**Table of maximum zone-centre phonon frequency without LO shift and density for crystals that contain oxygen**

Using UPET and PET-OMat-S+D3(BJ), we obtained the maximum zone-centre phonon frequency without LO shift and density of 12 crystals that contain oxygen, listed in the table that follows. We include the mean atomic mass for reference. It is obtained from the formula, not computed.

\begin{tabular}{lrrrr}
\hline
crystal & structure & max. phonon at Γ, no LO shift (cm⁻¹) & mean atomic mass (u) & density (g/cm³) \\
\hline
H10C15O2 & P-1 & 3167.79 & 8.23 & 1.5 \\
H3C8NOF2 & P2\_1/c & 3221.73 & 11.14 & 1.8 \\
LaTaO4 & R-3m & 698.05 & 63.98 & 8.6 \\
In2O3 & R3m & 585.54 & 55.53 & 6.7 \\
In2Si2O7 & C2/m & 1129.17 & 36.16 & 4.9 \\
Y2Si2O7 & C2/m & 1065.28 & 31.45 & 4.0 \\
PbTiO3 & P4mm & 666.53 & 60.61 & 7.8 \\
NbAlO4 & I-4m2 & 701.21 & 30.65 & 4.3 \\
GaCuW2O8 & P2 & 825.81 & 52.41 & 7.9 \\
Ta2NbPO10 & Pmm2 & 970.32 & 46.13 & 6.6 \\
AgBiO2 & R-3m & 553.29 & 87.21 & 7.9 \\
Lu2O3 & R3m & 604.26 & 79.59 & 9.5 \\
\hline
\end{tabular}

On the whole, the mean atomic mass falls as the maximum zone-centre phonon frequency without LO shift rises. One exception is given by LaTaO4 and In2O3: the maximum zone-centre phonon frequency without LO shift is higher for LaTaO4 (698.05 cm⁻¹) than for In2O3 (585.54 cm⁻¹), while the mean atomic mass is higher for LaTaO4 (63.98 u) than for In2O3 (55.53 u). Although their maximum zone-centre phonon frequency without LO shift is nearly identical, 698.05 cm⁻¹ for LaTaO4 and 701.21 cm⁻¹ for NbAlO4, the two differ clearly in mean atomic mass, with 63.98 u and 30.65 u.